Calculations with PBE in SIESTA 5.4.2 supply the minimum direct gaps of the 19 crystals that contain selenium shown below. Before these calculations, the structures were relaxed with a different method, PBEsol. The values of mean atomic mass are taken from the formula of each crystal and were not calculated.

```
crystal             minimum direct gap (eV)  mean atomic mass (u)
Cd8Te3Se5 (P3m1)                       0.26                 104.8
Zn5TeSe3S (Imm2)                       1.34                  72.3
FeSe2 (Pnnm)                           0.91                  71.3
Zr3HfSe8 (P-43m)                       0.52                  90.3
CaMgSc4Se8 (F-43m)                     1.53                  62.6
NaLi3Se2 (Cmme)                        1.69                  33.6
Cd5TeSe2S2 (I-4m2)                     0.68                  91.2
Pb2SeS (R-3m)                          0.36                 131.4
Pb5Se2S3 (R-3m)                        0.33                 129.0
In2HgSe4 (Aem2)                        0.47                 106.6
OsSe2 (Pnnm)                           0.65                 116.1
Ga2Se3 (Cc)                            1.15                  75.3
Cd5SeS4 (Imm2)                         1.12                  76.9
Ca4Sb2Se (P-6m2)                       1.49                  69.0
Bi4Te3Se3 (C2)                         0.60                 145.6
Zn5TeSe2S2 (R3m)                       0.62                  67.7
BaZrPb2Se7 (Imma)                      0.15                 108.7
ZrCu2PbSe4 (Pm)                        0.33                  92.7
Cd4HgSe5 (P3m1)                        0.21                 104.5
```

Of the crystals in the table, NaLi3Se2 has the largest minimum direct gap, at 1.69 eV, and BaZrPb2Se7 the smallest, at 0.15 eV. Crystals with a higher mean atomic mass tend, on the whole, to have a smaller minimum direct gap. An exception is found in Bi4Te3Se3 and Cd4HgSe5. The mean atomic mass of Bi4Te3Se3 is higher (145.6 u against 104.5 u), but its minimum direct gap, at 0.60 eV, is larger than that of Cd4HgSe5, at 0.21 eV. The 4 crystals that contain lead have a mean minimum direct gap of 0.29 eV, while the remaining crystals have a mean of 0.88 eV.

These calculations leave open whether every crystal listed can be synthesised. Several of them exist only on paper.